Crystals of space group P-3m1 that contain sulfur: formation energy, density and mean nearest-neighbour distance

This table holds formation energy, density and mean nearest-neighbour distance for 15 crystals of space group P-3m1 that contain sulfur. The values come from PET-MAD-S 1.6 calculations in UPET. No calculation enters the mean atomic mass, which follows from the formula.

```
crystal,formation energy (eV/atom),mean atomic mass (u),density (g/cm³),mean nearest-neighbour distance (Å)
Pb3Te2S,-0.57,151.5,7.8,3.142
Bi3Se2S,-0.13,136.2,8.3,3.004
Pb3Se2S,-0.69,135.3,7.9,3.043
HgPb2S3,-0.49,118.5,7.9,2.901
Ta2SnPbS4,-1.00,102.0,7.8,2.577
ZnPb2S3,-0.63,96.0,7.0,2.813
Sb3Se2S,0.06,92.5,6.1,2.918
Ba3SeS2,-2.46,92.5,4.5,3.235
Sn3Se2S,-0.42,91.0,5.7,2.968
Cd3TeS2,-0.60,88.2,6.5,2.791
Cd3Se2S,-0.68,87.9,6.6,2.790
CaAg2S2,-1.06,64.0,5.1,2.677
Zr2P2S,-1.09,55.3,4.7,2.614
Zr2SN2,-2.02,48.5,5.5,2.275
LiTiS2,-1.67,29.7,3.1,2.491
```

Where the mean nearest-neighbour distance is larger, the mean atomic mass is mostly higher as well. Sn3Se2S runs against this: its mean nearest-neighbour distance is larger than that of Ta2SnPbS4 (2.968 Å against 2.577 Å), but its mean atomic mass is lower (91.0 u against 102.0 u). The mean nearest-neighbour distance ranges from 2.275 Å for Zr2SN2 to 3.235 Å for Ba3SeS2.